### Crystals of three elements: calculated band gap, effective hole mass and effective electron mass

The table lists the band gap, effective hole mass and effective electron mass of 6 crystals of three elements, calculated at the PBEsol level with PySCF. Structural relaxation preceded the present calculations and was carried out with PBE. The mean atomic mass listed in the table is derived from the composition rather than from the calculations.

| crystal | band gap (eV) | hole mass (mₑ) | electron mass (mₑ) | mean atomic mass (u) |
|---|---|---|---|---|
| Hf3Si3N8 (P-6) | 2.269 | 3.123 | 0.51 | 52.3 |
| Al4AsP3 (P-43m) | 1.244 | 0.304 | 0.29 | 34.5 |
| LaTeBr (Pnma) | 0.589 | 0.505 | 0.49 | 115.5 |
| BaCd2P2 (P-3m1) | 0.527 | 0.127 | 0.06 | 84.8 |
| Ge2PbTe3 (P-3m1) | 0.443 | 0.070 | 0.09 | 122.5 |
| InP2N3 (Cm) | 0.420 | 0.606 | 0.27 | 36.5 |

Crystals with a larger band gap tend to have a larger effective electron mass. A counterexample is given by BaCd2P2 and InP2N3. With a band gap of 0.527 eV, BaCd2P2 exceeds InP2N3 (0.420 eV) in this respect, but its effective electron mass, 0.06 mₑ, is smaller than the 0.27 mₑ found for InP2N3.